## Results for gallium vacancies: maximum shift of a host atom, outward shift of the neighbours and density of states near the Fermi level

This section reports maximum shift of a host atom, outward shift of the neighbours and density of states near the Fermi level of 19 gallium vacancies, computed with r2SCAN in VASP.

```
crystal,crystal structure,defect,max. shift of a host atom (Å),mean outward shift of neighbours (Å),DOS within 0.4 eV of the Fermi level (states/eV per atom)
Ga6Bi5Sb,Pmm2,"Ga vacancy (site 4 of 4), cell of 23 atoms",0.388,-0.342,0.3
LiGa,Fd-3m,"Ga vacancy, cell of 31 atoms",0.603,-0.307,0.2
Ga5Sb3As2,R3m,"Ga vacancy (site 2 of 5), cell of 29 atoms",0.424,-0.150,0.3
Mn2AlGaSn2,P4mm,"Ga vacancy, cell of 23 atoms",0.138,-0.050,0.5
Nb3Ga2,P4/mbm,"Ga vacancy, cell of 29 atoms",0.119,-0.047,0.5
GaMo2C,P6_3/mmc,"Ga vacancy, cell of 31 atoms",0.044,0.002,0.5
GaRu,CsCl type,"Ga vacancy, cell of 31 atoms",0.053,0.003,0.9
GaInTe2,R-3m,"Ga vacancy, cell of 27 atoms",0.085,0.008,0.4
AlGaCu,half-Heusler,"Ga vacancy, cell of 23 atoms",0.018,0.018,0.3
Al2Ga2SbN3,Pm,"Ga vacancy (next to 1 N), cell of 31 atoms",0.101,0.069,0.2
Ga7Pd3,Im-3m,"Ga vacancy (4-fold site), cell of 39 atoms",0.295,0.070,0.3
Al4Ga2As3N3,P3m1,"Ga vacancy (4-fold site), cell of 35 atoms",0.398,0.110,0.1
Ga2AsN,P3m1,"Ga vacancy (4-fold site), cell of 35 atoms",0.424,0.124,0.1
GaP,rock salt,"Ga vacancy, cell of 31 atoms",0.144,0.144,0.4
GaSnTe2,P4/mmm,"Ga vacancy, cell of 31 atoms",0.181,0.155,0.4
GaCuS2,R-3m,"Ga vacancy, cell of 27 atoms",0.233,0.222,0.4
Ga6PN5,P3m1,"Ga vacancy (site 6 of 6), cell of 35 atoms",0.297,0.288,0.2
Al3Ga3PN5,P3m1,"Ga vacancy (site 1 of 3), cell of 35 atoms",0.383,0.333,0.2
SrGa2H2,P-3m1,"Ga vacancy, cell of 39 atoms",0.431,0.431,0.1
```

A larger maximum shift of a host atom mostly goes with a lower density of states near the Fermi level in this set. The Ga vacancy in Mn2AlGaSn2 and the Ga vacancy in AlGaCu do not follow this tendency. The Ga vacancy in Mn2AlGaSn2 has the larger maximum shift of a host atom (0.138 Å against 0.018 Å), but its density of states near the Fermi level (0.5 states/eV per atom) is higher than that of the Ga vacancy in AlGaCu (0.3 states/eV per atom). In this table the maximum shift of a host atom is largest for the Ga vacancy in LiGa and smallest for the Ga vacancy in AlGaCu, with values of 0.603 Å and 0.018 Å.